For 6 crystals of three elements, we calculated the maximum atomic spin moment and volume per atom with PBE in VASP, and the results are collected below. No calculation is needed for the mean atomic mass, which is fixed by the chemical formula.

| crystal | max. spin moment of an atom (μB) | volume per atom (Å³) | mean atomic mass (u) |
|---|---|---|---|
| NiAgSb (Pna2_1) | 0.00 | 18.4 | 96 |
| Hf3CoAu5 (R-3) | 1.46 | 18.2 | 175 |
| CoGe3P3 (P2_1) | 0.00 | 17.0 | 53 |
| Ti7Al4Cu3 (P4mm) | 0.36 | 15.4 | 45 |
| Al2CoCu2 (R3m) | 1.02 | 13.2 | 48 |
| Sc2Co7B3 (P6/mmm) | 1.60 | 10.9 | 45 |

- In this set, Sc2Co7B3 has the smallest volume per atom, at 10.9 Å³, and NiAgSb the largest volume per atom, at 18.4 Å³.
- On the whole, crystals with a larger volume per atom also have a higher mean atomic mass, though the trend is not strict.
- One exception is NiAgSb against Hf3CoAu5: NiAgSb has the larger volume per atom (18.4 Å³ against 18.2 Å³), yet its mean atomic mass is lower, at 96 u compared with 175 u.
- The volume per atom of NiAgSb and of Hf3CoAu5 is nearly identical, at 18.4 Å³ and 18.2 Å³, yet the mean atomic mass is 96 u for NiAgSb and 175 u for Hf3CoAu5.